### Project table of films with (001) faces with work function and density of states near the Fermi level

The table below lists the work function and density of states near the Fermi level of 8 films with (001) faces, all calculated with rev-vdW-DF2 in CP2K. Before these calculations, all structures had been relaxed with PBE.

| crystal | crystal structure | film | work function (eV) | DOS within 0.2 eV of the Fermi level (states/eV per atom) |
|---|---|---|---|---|
| TiN(001) | rock salt | 10.6 Å | 3.17 | 0.442 |
| PdGe(001) | Pnma | 6.3 Å | 4.50 | 0.518 |
| Ta2NbSi6(001) | C222 | 19.8 Å | 4.56 | 0.583 |
| PdSe2(001) | Pa-3 | 12.5 Å | 5.09 | 0.455 |
| Nb(001) | bcc | 9.9 Å | 3.74 | 1.062 |
| TiCoSi(001) | Pnma | 6.9 Å | 3.81 | 1.155 |
| PtW(001) | Pmma | 19.9 Å | 5.42 | 0.717 |
| AuSn4(001) | Ccce | 6.7 Å | 4.11 | 0.548 |

In this table, the work function and the density of states near the Fermi level show no clear relation to each other. Of all the entries, TiCoSi(001) has the highest density of states near the Fermi level, at 1.155 states/eV per atom, and TiN(001) has the lowest, at 0.442 states/eV per atom.